## Calculated density and mean nearest-neighbour distance of crystals with the fluorite structure that contain fluorine

For 10 crystals with the fluorite structure that contain fluorine, the table gives the density and mean nearest-neighbour distance as we calculate them with PET-OMat-S, using UPET 0.3.1. We add the mean atomic mass from the formula. It is not a result of the calculations.

\begin{tabular}{lrrr}
\hline
crystal & density (g/cm³) & mean nearest-neighbour distance (Å) & mean atomic mass (u) \\
\hline
BeF2 & 3.268 & 1.9795 & 15.67 \\
MgF2 & 3.312 & 2.1646 & 20.77 \\
ZnF2 & 5.231 & 2.2006 & 34.46 \\
TiF2 & 4.073 & 2.2485 & 28.62 \\
CdF2 & 6.033 & 2.3778 & 50.14 \\
CaF2 & 3.088 & 2.3889 & 26.02 \\
SrF2 & 4.135 & 2.5399 & 41.87 \\
SnF2 & 5.081 & 2.5526 & 52.24 \\
PbF2 & 7.560 & 2.5957 & 81.73 \\
BaF2 & 4.698 & 2.7200 & 58.44 \\
\hline
\end{tabular}

BaF2 has the largest mean nearest-neighbour distance in the table, 2.7200 Å, and BeF2 has the smallest mean nearest-neighbour distance, 1.9795 Å. Sorting the rows by mean nearest-neighbour distance shows that the mean atomic mass mostly grows along with it, so a larger mean nearest-neighbour distance tends to mean a higher mean atomic mass. CaF2 and ZnF2 go against this tendency. The mean nearest-neighbour distance of CaF2 is larger (2.3889 Å against 2.2006 Å), yet its mean atomic mass is lower (26.02 u against 34.46 u). Going down the group in the series BeF2 1.9795 Å, MgF2 2.1646 Å, CaF2 2.3889 Å, SrF2 2.5399 Å, BaF2 2.7200 Å, the mean nearest-neighbour distance increases at every step.